## The volume per atom and density of crystals that contain sulfur

Using VASP and rev-vdW-DF2, we obtained the volume per atom and density of 15 crystals that contain sulfur, listed in the table that follows. The mean atomic mass in the table is not a calculated quantity. It follows directly from the chemical formula.

```
crystal       structure  mean atomic mass (u)  volume per atom (Å³)  density (g/cm³)
WMo3Te4S4          P3m1                    93                21.424              7.2
CdPb5S6            Cmm2                   112                26.208              7.1
VW3SeS7            P3m1                    75                18.052              6.9
In4GeTe6S         P-3m1                   111                29.308              6.3
TaMoS4            P-3m1                    68                18.618              6.0
Zr4Te6SeS          P3m1                   103                28.579              6.0
CdS           rock salt                    72                20.392              5.9
Ti4Te6SeS          P3m1                    89                25.484              5.8
MgPbSeS              Pm                    86                24.786              5.7
GeSn2Se4S2         P3m1                    77                24.087              5.3
NaBiS2             R-3m                    74                23.769              5.2
GeSnSb4Te2S6         Cm                    80                25.989              5.1
Mo2Sn2SeS7         P3m1                    61                20.539              4.9
ZrSnSe2S2          P3m1                    72                24.233              4.9
SbS2               C2/m                    62                23.413              4.4
```

The volume per atom ranges from 18.052 Å³ for VW3SeS7 to 29.308 Å³ for In4GeTe6S. Broadly, where the volume per atom is larger, the mean atomic mass is higher too.

One exception is given by SbS2 and VW3SeS7: the volume per atom is larger for SbS2 (23.413 Å³) than for VW3SeS7 (18.052 Å³), while the mean atomic mass is lower for SbS2 (62 u) than for VW3SeS7 (75 u). Although their volume per atom is nearly identical, 26.208 Å³ for CdPb5S6 and 25.989 Å³ for GeSnSb4Te2S6, the two differ clearly in mean atomic mass, with 112 u and 80 u. These results say nothing about whether every crystal here can be made. Some are known only from calculations.